The ionisation energy and band gap of films with (11-20) faces

We calculated the ionisation energy and band gap of 8 films with (11-20) faces with PBE0@PBE in GPAW 26.7.0. The table reports the results. The crystal structures had been relaxed beforehand with a different method, r2SCAN.

| crystal | crystal structure | film | ionisation energy (eV) | band gap (eV) |
|---|---|---|---|---|
| KNO3(11-20) | R3m | 8.3 Å | 7.946 | 6.071 |
| NaInSe2(11-20) | R-3m | 4.0 Å | 6.528 | 3.716 |
| Cd2TeSe(11-20) | P3m1 | 4.5 Å | 6.627 | 3.634 |
| Zn2CdSe3(11-20) | P3m1 | 8.2 Å | 6.751 | 3.278 |
| KBiS2(11-20) | R-3m | 12.3 Å | 5.267 | 3.241 |
| Cs2O(11-20) | R-3m | 10.3 Å | 3.693 | 2.752 |
| GaAs(11-20) | wurtzite | 6.1 Å | 6.081 | 2.189 |
| Al2GaAs3(11-20) | P3m1 | 6.0 Å | 6.046 | 1.647 |

At 7.946 eV, the ionisation energy of KNO3(11-20) is the highest in the table. At the other end stands Cs2O(11-20), with 3.693 eV. The band gap broadly follows the ionisation energy. Zn2CdSe3(11-20) and NaInSe2(11-20) form an exception. The ionisation energy of Zn2CdSe3(11-20) (6.751 eV) is higher than that of NaInSe2(11-20) (6.528 eV). Even so, the band gap of Zn2CdSe3(11-20) (3.278 eV) is smaller than that of NaInSe2(11-20) (3.716 eV).